Calculations with PET-OMat-S in UPET gave the density and volume per atom of 18 crystals of space group P4/mmm shown in the table. The mean atomic mass is not a calculated result. It follows from the chemical formula.

| crystal | density (g/cm³) | volume per atom (Å³) | mean atomic mass (u) |
|---|---|---|---|
| MgCoO2 | 4.8 | 10.03 | 28.8 |
| KYCr2O6 | 4.8 | 11.28 | 32.8 |
| CaNb2PbO6 | 6.5 | 13.58 | 52.9 |
| Mn6AlCuC2 | 6.6 | 11.13 | 44.4 |
| LaGa5Fe | 6.8 | 19.09 | 77.6 |
| La2AlNiO6 | 6.8 | 11.26 | 45.9 |
| TaAl6W | 7.0 | 15.64 | 65.8 |
| LaInN2 | 7.2 | 16.35 | 70.4 |
| LaBi2ClO4 | 7.4 | 18.40 | 82.0 |
| Ti4Mn2BeOs | 7.6 | 13.62 | 62.6 |
| GaNi5P | 8.1 | 11.57 | 56.3 |
| WSi2 | 8.3 | 16.06 | 80.0 |
| Cr5Mo3 | 8.6 | 13.22 | 68.5 |
| ZrHfNbCN2 | 9.4 | 11.88 | 67.1 |
| NbMo2 | 9.5 | 16.54 | 94.9 |
| TaAlCu2 | 9.9 | 14.02 | 83.8 |
| AlPt | 12.5 | 14.76 | 111.0 |
| ReMo3 | 12.6 | 15.61 | 118.5 |

In most cases, the higher the mean atomic mass, the larger the volume per atom. The tendency does not hold for ReMo3 compared with LaGa5Fe. Although ReMo3 has the higher mean atomic mass (118.5 u, against 77.6 u for LaGa5Fe), its volume per atom of 15.61 Å³ is smaller than the 19.09 Å³ of LaGa5Fe. Mean volume per atom: 16.27 Å³ for the 4 crystals that contain lanthanum, 13.50 Å³ for the rest.